This table gives formation energy, lattice parameter c and mean nearest-neighbour distance for 9 crystals of space group P31m, all values calculated with LDA in GPAW 26.7.0.

\begin{tabular}{lrrr}
\hline
crystal & formation energy (eV/atom) & c (Å) & mean nearest-neighbour distance (Å) \\
\hline
Si5GeC6 & -0.146 & 5.067 & 1.881 \\
Hf3TiSi2C6 & -0.166 & 4.771 & 1.962 \\
Al5GaAs2N4 & -0.831 & 5.500 & 1.977 \\
Zn3SiGe2C3S3 & -0.105 & 5.887 & 2.027 \\
Hf3Ti2SiC6 & -0.364 & 4.486 & 2.034 \\
GeSn5C6 & 0.713 & 5.676 & 2.075 \\
Mg3ICl5 & -1.972 & 6.125 & 2.503 \\
CdHg3Pb2Se3S3 & -0.309 & 6.847 & 2.574 \\
PtBi2 & -0.233 & 6.066 & 2.759 \\
\hline
\end{tabular}

A larger mean nearest-neighbour distance tends to go with a larger lattice parameter c. The tendency does not hold for Hf3Ti2SiC6 and Si5GeC6: the mean nearest-neighbour distance of Hf3Ti2SiC6 is larger (2.034 Å against 1.881 Å), while its lattice parameter c is smaller (4.486 Å against 5.067 Å). The largest mean nearest-neighbour distance, 2.759 Å, belongs to PtBi2, the smallest, 1.881 Å, to Si5GeC6. The mean nearest-neighbour distance of Zn3SiGe2C3S3 (2.027 Å) is close to that of Hf3Ti2SiC6 (2.034 Å), while the lattice parameter c is 5.887 Å and 4.486 Å respectively.